For 15 crystals of the Cu3Au type, transverse speed of sound, lattice parameter a, bulk modulus and longitudinal speed of sound were calculated with PBEsol, using Quantum ESPRESSO. The table gives the results.

```
crystal,transverse speed of sound (km/s),a (Å),bulk modulus (GPa),longitudinal speed of sound (km/s)
SrCa3,1.9,5.571,16,3.6
YIn3,2.0,4.564,63,3.7
Ag3Pb,1.3,4.250,88,3.2
HfAl3,3.3,4.054,111,5.6
TiAl3,4.6,3.946,112,7.8
PdPt3,1.9,3.901,273,4.4
TiPt3,2.7,3.895,270,5.0
AgIr3,2.5,3.880,301,4.9
TaRh3,3.5,3.847,295,6.1
NbRh3,3.8,3.846,284,6.6
NiMo3,2.9,3.826,263,6.1
Ru3W,3.6,3.816,342,6.4
PtRh3,3.2,3.815,297,5.8
Ru3Mo,3.9,3.807,328,6.9
VRh3,4.0,3.757,289,6.8
```

4.6 km/s for TiAl3 is the highest transverse speed of sound listed. The lowest is 1.3 km/s, for Ag3Pb. The table shows a tendency: a higher transverse speed of sound goes mostly with a higher longitudinal speed of sound. Against the trend, HfAl3 has a higher transverse speed of sound than NiMo3, 3.3 km/s against 2.9 km/s, and a longitudinal speed of sound that is lower, 5.6 km/s against 6.1 km/s. Averaged over the 4 crystals that contain rhodium, the transverse speed of sound comes to 3.6 km/s. Over the others it comes to 2.8 km/s. Down the group the transverse speed of sound drops without a break: VRh3 4.0 km/s, NbRh3 3.8 km/s, TaRh3 3.5 km/s.